Results for crystals that contain tantalum, density and volume per atom

I calculated the density and volume per atom of 10 crystals that contain tantalum with PBE in Quantum ESPRESSO. The results are in the table. For completeness: the mean atomic mass is derived from the formula alone.

| crystal | structure | mean atomic mass (u) | density (g/cm³) | volume per atom (Å³) |
|---|---|---|---|---|
| LaTaTe | P4/nmm | 149.2 | 8.344 | 29.7 |
| TaNbSb2 | Imm2 | 129.3 | 10.037 | 21.4 |
| Ta2CoMo | Heusler | 129.2 | 13.659 | 15.7 |
| Ta4CN3 | Cmmm | 97.2 | 14.773 | 10.9 |
| HfTaN2 | P-6m2 | 96.9 | 14.377 | 11.2 |
| TaC | WC type | 96.5 | 13.805 | 11.6 |
| NaLiTaNbSe6 | R3 | 77.8 | 5.434 | 23.8 |
| YTaO4 | P2_1 | 55.6 | 7.634 | 12.1 |
| NaTaO3 | P4/mbm | 50.4 | 6.820 | 12.3 |
| Li2TaNbS6 | R3 | 48.0 | 4.093 | 19.5 |

There is a tendency for the volume per atom to be smaller in crystals whose density is higher. An exception is LaTaTe: its density is higher than that of Li2TaNbS6 (8.344 g/cm³ against 4.093 g/cm³), yet its volume per atom is larger (29.7 Å³ against 19.5 Å³). Although LaTaTe has the larger volume per atom, it is denser than Li2TaNbS6, because its mean atomic mass is higher: 149.2 u against 48.0 u. Density is mean atomic mass over volume per atom, so the heavier atoms outweigh the extra room. TaNbSb2 is another exception. Its density is higher than that of NaTaO3 (10.037 g/cm³ against 6.820 g/cm³), yet its volume per atom is larger (21.4 Å³ against 12.3 Å³). The larger volume per atom of TaNbSb2 is outweighed by the mass of its atoms: on average 129.3 u, against 50.4 u for NaTaO3. Because density is mean atomic mass divided by volume per atom, TaNbSb2 ends up the denser crystal. The volume per atom ranges from 10.9 Å³ for Ta4CN3 to 29.7 Å³ for LaTaTe.